Below you will find 15 crystals of space group Amm2. Their minimum optical phonon frequency and bulk modulus were calculated with MACE-MPA-0, and MACE was the program used.

| crystal | min. optical phonon at Γ (cm⁻¹) | bulk modulus (GPa) |
|---|---|---|
| GaIn3SbAs3 | 37.5 | 46.75 |
| In5Au3Sn3Sb | 17.8 | 47.26 |
| Au4SiGeSb4 | 18.7 | 49.38 |
| Cd2SeSO8 | 52.7 | 51.01 |
| KHf2AlO6 | 63.8 | 59.15 |
| La2AlGa3Ni2 | 62.5 | 75.06 |
| Pd3PtSi2Ge2 | 69.6 | 134.70 |
| Zr2HfTiSi8 | 119.9 | 143.01 |
| HfTiFe2H2 | 97.6 | 155.83 |
| Ni2Pd4Si3 | 75.8 | 169.04 |
| Al7Co4CuRh2 | 55.0 | 183.20 |
| Zr3Ru2MoSi3 | 108.7 | 194.53 |
| TaCo3Ir3Mo | 90.8 | 288.50 |
| NbW2Mo3 | 119.0 | 321.94 |
| Ta2WCN2 | 102.9 | 333.01 |

Looking down the column, Ta2WCN2 has the highest bulk modulus in the table (333.01 GPa), while GaIn3SbAs3 has the lowest (46.75 GPa). Next, compare minimum optical phonon frequency and bulk modulus. In this table, a higher minimum optical phonon frequency usually goes along with a higher bulk modulus. Not every pair follows it. Compare Zr2HfTiSi8 and TaCo3Ir3Mo: the minimum optical phonon frequency of Zr2HfTiSi8 is 119.9 cm⁻¹, that of TaCo3Ir3Mo is 90.8 cm⁻¹, but for the bulk modulus we find 143.01 GPa for Zr2HfTiSi8 and 288.50 GPa for TaCo3Ir3Mo, so the bulk modulus of Zr2HfTiSi8 is lower. Keep in mind that these calculations say nothing about whether every crystal here can actually be made. Some are known only on paper.